# A table of crystals that contain caesium: formation energy, maximum zone-centre phonon frequency without LO shift, electronic permittivity and minimum optical phonon frequency

What follows is a set of 10 crystals that contain caesium, with the formation energy, maximum zone-centre phonon frequency without LO shift, electronic permittivity and minimum optical phonon frequency of each worked out by calculation with PBEsol in VASP 6.6.1.

```
crystal            formation energy (eV/atom)  max. phonon at Γ, no LO shift (cm⁻¹)  electronic relative permittivity  min. optical phonon at Γ (cm⁻¹)
CsCu2I3 (Cmcm)                        -0.7750                                   158                             4.660                           -37.26
Cs2S3 (Cmc2_1)                        -0.8753                                   460                             4.086                            30.92
CsCuCl2 (P4/nmm)                      -1.2145                                   251                             3.715                           -45.33
CsLaMoO5 (P4/nmm)                     -2.6456                                   869                             3.596                            34.49
Cs2SnCl6 (Fm-3m)                      -1.5942                                   292                             2.977                            46.28
Cs3RbCl4 (Im-3m)                      -1.9771                                   125                             2.918                            31.53
Cs2ClF (P4/mbm)                       -2.2839                                   215                             2.695                           -25.55
Cs2BrCl (R-3m)                        -1.9542                                   113                             2.583                            47.38
CsBe2BO3F2 (R32)                      -2.8880                                  1282                             2.341                            68.15
CsNaF2 (R-3m)                         -2.5930                                   268                             2.329                            80.64
```

- Of all the crystals here, CsCu2I3 has the highest formation energy, at -0.7750 eV/atom, and CsBe2BO3F2 the lowest formation energy, at -2.8880 eV/atom.
- Where the electronic permittivity is higher, the formation energy is usually higher as well.
- One pair that breaks the pattern is CsLaMoO5 and Cs2BrCl. Although CsLaMoO5 has a higher electronic permittivity (3.596, compared with 2.583 for Cs2BrCl), its formation energy is lower (-2.6456 eV/atom, compared with -1.9542 eV/atom).

Some of the phonon frequencies in the table are listed as negative. These are imaginary frequencies, and they show that the structure is not stable as it stands.